**The density of states near the Fermi level, density, formation energy and volume per atom of crystals that contain cobalt**

For 12 crystals that contain cobalt we have calculated the density of states near the Fermi level, density, formation energy and volume per atom with PBEsol, using VASP, and the results are collected in the following table.

```
crystal	structure	DOS within 0.2 eV of the Fermi level (states/eV per atom)	density (g/cm³)	formation energy (eV/atom)	volume per atom (Å³)
CoNiPtRu	P4mm	1.2	14.0	0.0297	12.28
Co2NiPt	Cmmm	1.1	13.1	-0.0184	11.77
CoIrSiGe	Pmn2_1	0.5	10.9	-0.4736	13.42
CoNi4Ru3	P2/m	1.5	10.7	0.1511	11.59
CoNiRu	C2/m	1.4	10.6	0.1239	11.45
CoCu4	C2/m	0.7	9.3	0.1004	11.14
Fe2Co3	C2/m	1.0	8.9	0.0487	10.73
ZrHfCo4Si4	Cmmm	0.5	7.9	-0.8656	13.06
TiTaAl3Co3	R-3m	0.6	7.7	-0.2643	13.16
CoNi2Pd3Si3	I-4m2	0.7	7.6	-0.1750	14.01
Al3CoNiCu	P3m1	0.4	6.1	-0.5023	11.94
CoNiSnS4	Cm	0.4	4.9	-0.4054	17.73
```

The table suggests that the formation energy generally runs against the volume per atom: crystals whose volume per atom is larger mostly have a formation energy that is lower. The tendency does not hold for CoNi2Pd3Si3 and Al3CoNiCu. With a larger volume per atom (14.01 Å³ against 11.94 Å³), CoNi2Pd3Si3 still has a higher formation energy (−0.1750 eV/atom against −0.5023 eV/atom). Another case of this kind is CoNi4Ru3 set beside Fe2Co3: the volume per atom of CoNi4Ru3 is larger (11.59 Å³ versus 10.73 Å³), whereas its formation energy is higher, 0.1511 eV/atom against 0.0487 eV/atom for Fe2Co3. A similar volume per atom does not guarantee a similar formation energy. For ZrHfCo4Si4 and TiTaAl3Co3 the volume per atom is 13.06 Å³ and 13.16 Å³, but the formation energy is −0.8656 eV/atom and −0.2643 eV/atom. The volume per atom ranges from 10.73 Å³ for Fe2Co3 up to 17.73 Å³ for CoNiSnS4.